### The density, net spin moment per atom and mean nearest-neighbour distance of crystals that contain titanium

We calculated the density, net spin moment per atom and mean nearest-neighbour distance of 6 crystals that contain titanium. The calculations used r2SCAN and were run in the unnamed plane-wave code.

| crystal | density (g/cm³) | net moment per atom (μB) | mean nearest-neighbour distance (Å) |
|---|---|---|---|
| TiTaO4 (I4_1md) | 7.152 | 0.2 | 1.97 |
| TiNi4SiO8 (F-43m) | 5.314 | 0.6 | 1.82 |
| TiNiO3 (R3c) | 5.135 | 0.4 | 1.89 |
| TiAl2GaSb4 (P-4m2) | 4.550 | 0.1 | 2.68 |
| Ca3TiAs2C (P-6m2) | 3.357 | 0.0 | 2.63 |
| TiVP4O14 (P1) | 2.892 | 0.1 | 1.56 |

The density and the net spin moment per atom tend to rise together. A higher density usually comes with a larger net spin moment per atom. TiTaO4 and TiNi4SiO8 break the tendency. With 7.152 g/cm³, TiTaO4 has a higher density than TiNi4SiO8, which has 5.314 g/cm³. Yet the net spin moment per atom of TiTaO4, 0.2 μB, is smaller than that of TiNi4SiO8, 0.6 μB. Of all crystals in the table, TiNi4SiO8 has the largest net spin moment per atom and Ca3TiAs2C the smallest.